Calculated minimum optical phonon frequency, Young's modulus and bulk modulus for crystals of space group Cm

This entry collects minimum optical phonon frequency, Young's modulus and bulk modulus of 8 crystals of space group Cm, each obtained with MACE-MPA-0 in MACE 0.3.16.

```
crystal       min. optical phonon at Γ (cm⁻¹)  Young's modulus (GPa)  bulk modulus (GPa)
TiAlIn2SbAs3                             36.3                   31.5                  39
Al4In2Sb3As3                             38.3                   63.3                  54
Al2Ga3InP6                               64.1                  104.7                  83
AlIn2As2P                                65.7                   72.5                  66
Ga5AsP2N2                                68.2                   89.4                  68
Al5SbAs4                                 71.0                   84.1                  74
TaNbN                                   107.5                  264.4                 277
TiNb2MoC2                               134.3                  170.2                 217
```

A higher Young's modulus generally goes with a higher bulk modulus across these crystals. Compare Ga5AsP2N2 with Al5SbAs4: the Young's modulus is 89.4 GPa against 84.1 GPa, while the bulk modulus is 68 GPa against 74 GPa, so the bulk modulus of Ga5AsP2N2 is lower despite its higher Young's modulus. The mean Young's modulus is 68.2 GPa for the 5 crystals that contain arsenic and 179.8 GPa for all others.